## Band gaps for a set of crystals that contain tellurium

Below are 6 crystals that contain tellurium with their band gaps. The values come from WC calculations run in FLEUR MaX-R8.1. Before these calculations, the structures had been relaxed with PBEsol. The mean atomic mass is given for reference. It is derived from the formula, not computed.

| crystal | band gap (eV) | mean atomic mass (u) |
|---|---|---|
| AuSbTe2 (P3m1) | 0.0 | 143 |
| Pb2TeSe (P4/mmm) | 0.0 | 155 |
| Mg2Cd2Te2SeS (Pmm2) | 1.1 | 80 |
| MgCd2Te3 (I-4m2) | 1.1 | 105 |
| ZnBeTeSe (R3m) | 1.4 | 70 |
| Ca2TeSe (R3m) | 2.5 | 72 |

The band gap mostly runs against the mean atomic mass. A higher mean atomic mass usually comes with a smaller band gap. Not every crystal fits. Ca2TeSe has the higher mean atomic mass (72 u, against 70 u for ZnBeTeSe) but the larger band gap (2.5 eV, against 1.4 eV).